### Comparing minimum direct gaps across crystals of three elements

Below, the table shows the minimum direct gaps of 14 crystals of three elements, as we calculate them with r2SCAN in GPAW. For the geometry, we rely on a prior relaxation with r2SCAN+rVV10. The formula of each crystal fixes its mean atomic mass, so this column is not a result of the calculations.

| crystal | structure | minimum direct gap (eV) | mean atomic mass (u) |
|---|---|---|---|
| MgSnO2 | P4mm | 2.504 | 43.8 |
| ZnSnO2 | P4mm | 2.140 | 54.0 |
| SnPbF4 | C222_1 | 3.460 | 67.0 |
| Ge2Bi2Se5 | P-3m1 | 0.613 | 106.5 |
| ZnH6C2 | P2_1/c | 4.899 | 10.6 |
| ZnPb2H6 | P2_1/c | 1.769 | 54.0 |
| TiPt2S6 | P-31m | 1.036 | 70.0 |
| CdSnO2 | P4mm | 1.226 | 65.8 |
| WMo3S8 | Pmm2 | 1.630 | 60.7 |
| ZnGe2H6 | P2_1/c | 3.163 | 24.1 |
| HfSnO3 | R-3 | 3.502 | 69.0 |
| GaBN2 | Aem2 | 3.809 | 27.1 |
| Sc2Ge2Se5 | P-3m1 | 0.971 | 70.0 |
| WMo3Te8 | Pmm2 | 1.000 | 124.4 |

At 4.899 eV, the minimum direct gap of ZnH6C2 is the largest minimum direct gap in the table. The smallest minimum direct gap belongs to Ge2Bi2Se5, with 0.613 eV. As a rule, the table shows a smaller minimum direct gap for crystals whose mean atomic mass is higher. Compared with ZnPb2H6, HfSnO3 goes against the trend. It has a higher mean atomic mass, 69.0 u instead of 54.0 u, and still its minimum direct gap of 3.502 eV is larger than the 1.769 eV of ZnPb2H6. We find a further exception in SnPbF4 and ZnSnO2. Although SnPbF4 has the higher mean atomic mass (67.0 u for SnPbF4, 54.0 u for ZnSnO2), its minimum direct gap of 3.460 eV is larger than the 2.140 eV of ZnSnO2. SnPbF4 and CdSnO2 have nearly the same mean atomic mass (67.0 u and 65.8 u), but their minimum direct gaps differ clearly (3.460 eV and 1.226 eV).